Calculations with r2SCAN in VASP gave the density, formation energy, mean nearest-neighbour distance and band gap of the 11 crystals of space group Fm-3m listed here.

```
crystal     density (g/cm³)  formation energy (eV/atom)  mean nearest-neighbour distance (Å)  band gap (eV)
Ca2TiSnO6              4.64                     -2.8910                               2.1091          3.656
NaLaHf2O6              7.54                     -3.5208                               2.2066          3.342
Cs2ZrCl6               3.28                     -2.3184                               2.7510          4.105
Na3YCl6                2.13                     -2.1539                               2.8273          4.668
SrCaSn2Se6             4.79                     -0.7511                               2.8472          0.000
Mg2FeBr6               4.00                     -0.7478                               2.7139          0.000
AlMo3                  8.52                     -0.0146                               2.7111          0.000
K2PbIF6                3.61                     -2.0590                               2.4571          0.000
La2MnNiO6              7.10                     -2.8606                               2.0579          1.333
Sr2ZrHfO6              6.38                     -3.6580                               2.2282          4.075
V2CdO6                 5.08                     -2.0666                               1.9363          0.267
```

The crystals with the larger band gap generally had the lower formation energy. The tendency did not hold for Na3YCl6 and NaLaHf2O6. With a larger band gap (4.668 eV against 3.342 eV), Na3YCl6 nevertheless had the higher formation energy of the two (-2.1539 eV/atom against -3.5208 eV/atom). Whether every one of these crystals can be made was not shown by these calculations. Some of them exist only on paper.